Calculated net spin moments per atom of crystals of four elements

The entries in the table are the net spin moments per atom of 15 crystals of four elements, computed with PBEsol in GPAW 26.7.0. The mean atomic mass is simply obtained from the formula, whereas the other values come from the calculations.

| crystal | net moment per atom (μB) | mean atomic mass (u) |
|---|---|---|
| Cr2CoNiO8 (C2/m) | 0.08 | 29 |
| ScFe2BiO6 (C2/m) | 0.39 | 46 |
| Co3NiSi3Ge (Amm2) | 0.15 | 49 |
| HfV2WO8 (Pmmm) | 0.28 | 49 |
| Ce2AlRuO6 (P4/mmm) | 0.12 | 50 |
| BaHfTi2O6 (R32) | 0.14 | 51 |
| Ba2ZrMoO6 (Fm-3m) | 0.06 | 56 |
| Mn3Ga2Co6Si (P-3m1) | 1.09 | 57 |
| La2TiCoS6 (Fm-3m) | 0.08 | 58 |
| MnFe2Ni2Pd (Cm) | 1.68 | 65 |
| Zr3Co3SiGe2 (P-6) | 0.06 | 69 |
| CdFeSeS (Cm) | 0.00 | 70 |
| ZrRuPb2O6 (I4/m) | 0.20 | 70 |
| Al4FeHgSe8 (F-43m) | 0.29 | 71 |
| Cr4InAuSe8 (F-43m) | 0.85 | 82 |

Of the crystals listed, MnFe2Ni2Pd has the largest net spin moment per atom, 1.68 μB, and CdFeSeS the smallest, 0.00 μB. No clear trend links the mean atomic mass to the net spin moment per atom among the entries listed. With 56 u and 57 u, Ba2ZrMoO6 and Mn3Ga2Co6Si are close in mean atomic mass, yet their net spin moment per atom is 0.06 μB and 1.09 μB respectively.

Calculations of this kind cannot tell us whether all of these crystals can actually be made, and some of them exist only on paper.